### Table of orbital moment of the most magnetic element and magnetocrystalline anisotropy per volume for crystals that contain silicon

Calculations with PBEsol in VASP 6.6.1 gave the orbital moment of the most magnetic element and magnetocrystalline anisotropy per volume listed here for 9 crystals that contain silicon. The mean atomic mass needed no calculation beyond the formula.

| crystal | structure | mean atomic mass (u) | orbital moment of the most magnetic element (μB) | magnetic anisotropy per volume, positive for an easy axis (MJ/m³) |
|---|---|---|---|---|
| FeSi | P6/mmm | 42 | 0.0385 | 0.8 |
| Fe6Si2B | P-62m | 45 | 0.0458 | 0.3 |
| FeCo2Si | Heusler | 50 | 0.0673 | 0.0 |
| Fe6Si | R-3m | 52 | 0.0389 | 0.6 |
| ZnFe2Co4Si | P4/nmm | 55 | 0.0521 | 0.2 |
| InFe6Si | R-3m | 60 | 0.0451 | 0.1 |
| Fe6SiSn | R-3m | 60 | 0.0350 | 0.4 |
| Fe6SiGeSn | P-6 | 62 | 0.0560 | −0.4 |
| Fe6SiSn2 | P-62m | 67 | 0.0625 | −1.0 |

Of all entries, the magnetocrystalline anisotropy per volume was highest for FeSi (0.8 MJ/m³) and lowest for Fe6SiSn2 (-1.0 MJ/m³). As a tendency, crystals with a higher orbital moment of the most magnetic element showed a lower magnetocrystalline anisotropy per volume. One exception was FeSi: its orbital moment of the most magnetic element was higher than that of Fe6SiSn (0.0385 μB against 0.0350 μB), yet its magnetocrystalline anisotropy per volume was higher (0.8 MJ/m³ against 0.4 MJ/m³). The mean magnetocrystalline anisotropy per volume was -0.3 MJ/m³ for the 3 crystals that contain tin, against 0.3 MJ/m³ for the rest.